## A comparison of maximum gap near the Fermi level and distance to the site's neighbours in point defects in crystals that contain silicon

For this report, 10 point defects in crystals that contain silicon were studied. Their maximum gap near the Fermi level and distance to the site's neighbours, as calculated with GFN1-xTB in tblite, are shown in the table.

```
crystal	crystal structure	defect	max. gap near the Fermi level (eV)	mean distance to neighbours (Å)
Si3N4	P6_3/m	12.5% C	3.760	1.891
SiC	I-4m2	12.5% B, +1% biaxial strain in the (001) plane	1.914	1.791
Si5SnC6	P3m1	5% Ga	1.494	2.093
Si7SnC8	R3m	4.76% P	1.388	1.846
Si4SnC5	P3m1	P-doped, cell of 40 atoms	1.279	2.227
Si3Ge	P3m1	P-doped, −1.5% biaxial strain in the (0001) plane, cell of 36 atoms	0.312	2.370
SiGe	zinc blende	B-doped, cell of 32 atoms	0.297	2.221
Si3Ge2	C2/m	8.33% B	0.251	2.148
SiGe5	Imm2	20% B	0.241	2.222
Si7Ge3	Cm	Al-doped, cell of 30 atoms	0.234	2.482
```

Of the crystals in the table, Si3N4 with 12.5% C has the largest maximum gap near the Fermi level, at 3.760 eV, and Al-doped Si7Ge3 has the smallest maximum gap near the Fermi level, at 0.234 eV. The distance to the site's neighbours and the maximum gap near the Fermi level tend to move in opposite directions, so a larger distance to the site's neighbours usually comes with a smaller maximum gap near the Fermi level. P-doped Si4SnC5 departs from this tendency: its distance to the site's neighbours is larger than that of Si3Ge2 with 8.33% B (2.227 Å against 2.148 Å), yet its maximum gap near the Fermi level is larger (1.279 eV against 0.251 eV). Taking only the 5 crystals that contain germanium, the mean maximum gap near the Fermi level comes out as 0.267 eV, compared with 1.967 eV for the remaining ones.